## Current results on maximum atomic spin moment and gap between filled and empty levels for point defects in crystals that contain oxygen

So far I have finished 9 point defects in crystals that contain oxygen. The table shows their maximum atomic spin moment and gap between filled and empty levels, all calculated with r2SCAN in the unnamed code.

| crystal | crystal structure | defect | max. spin moment of an atom (μB) | gap between filled and empty levels (eV) |
|---|---|---|---|---|
| LaTaO4 | Cmc2_1 | Sn-doped, cell of 24 atoms | 0.7 | 0.81 |
| HfGeO4 | I4_1/a | Sc-doped, cell of 24 atoms | 0.1 | 0.00 |
| SrBi2O6 | P-31m | Ge-doped, cell of 27 atoms | 0.2 | 0.00 |
| Cd2SiGeO6 | R3 | Cd-on-Ge antisite, cell of 40 atoms | 0.2 | 0.69 |
| Si2GeO6 | C2 | 25% Ga | 0.2 | 0.09 |
| BiFeO3 | R3c | As-doped, cell of 40 atoms | 3.9 | 0.67 |
| Ba2ZrTiO6 | Fm-3m | V-doped, cell of 40 atoms | 0.7 | 0.72 |
| YTaO4 | C2/c | Ba-doped, cell of 24 atoms | 0.4 | 0.43 |
| GaBO3 | R-3c | Cd-doped, cell of 40 atoms | 0.2 | 0.00 |

I see a general tendency for a larger maximum atomic spin moment to go with a larger gap between filled and empty levels. The trend does not hold for Ba-doped YTaO4 and the Cd-on-Ge antisite in Cd2SiGeO6. Although the maximum atomic spin moment of Ba-doped YTaO4 is larger (0.4 μB compared with 0.2 μB), its gap between filled and empty levels of 0.43 eV is smaller than the 0.69 eV of the Cd-on-Ge antisite in Cd2SiGeO6.